### Crystals of space group Amm2: calculated mean nearest-neighbour distance and shear modulus

The table below lists the mean nearest-neighbour distance and shear modulus of 9 crystals of space group Amm2. All values were calculated with EAM in LAMMPS.

```json
[
  {"crystal": "AgAu2Pd2Pt", "mean nearest-neighbour distance (Å)": 2.7761, "shear modulus (GPa)": 41},
  {"crystal": "Fe3NiPdPt", "mean nearest-neighbour distance (Å)": 2.5571, "shear modulus (GPa)": 49},
  {"crystal": "Co4NiPd3", "mean nearest-neighbour distance (Å)": 2.5399, "shear modulus (GPa)": 53},
  {"crystal": "FeNiCu5Pt", "mean nearest-neighbour distance (Å)": 2.5179, "shear modulus (GPa)": 52},
  {"crystal": "Fe3Ni5", "mean nearest-neighbour distance (Å)": 2.4940, "shear modulus (GPa)": 54},
  {"crystal": "Fe6CoPd", "mean nearest-neighbour distance (Å)": 2.4726, "shear modulus (GPa)": 73},
  {"crystal": "Fe6CoNi", "mean nearest-neighbour distance (Å)": 2.4615, "shear modulus (GPa)": 69},
  {"crystal": "Fe7Co5NiPt", "mean nearest-neighbour distance (Å)": 2.4477, "shear modulus (GPa)": 68},
  {"crystal": "Fe6CoPt", "mean nearest-neighbour distance (Å)": 2.4456, "shear modulus (GPa)": 85}
]
```

The shear modulus ranges from 41 GPa for AgAu2Pd2Pt to 85 GPa for Fe6CoPt. In most cases, a larger mean nearest-neighbour distance goes together with a lower shear modulus. A comparison of Fe6CoPd with Fe7Co5NiPt runs against this tendency: Fe6CoPd has a larger mean nearest-neighbour distance (2.4726 Å against 2.4477 Å), and yet its shear modulus, 73 GPa, is higher than the 68 GPa of Fe7Co5NiPt. The mean shear modulus is 70 GPa for the 5 crystals that contain cobalt and 49 GPa for all other entries.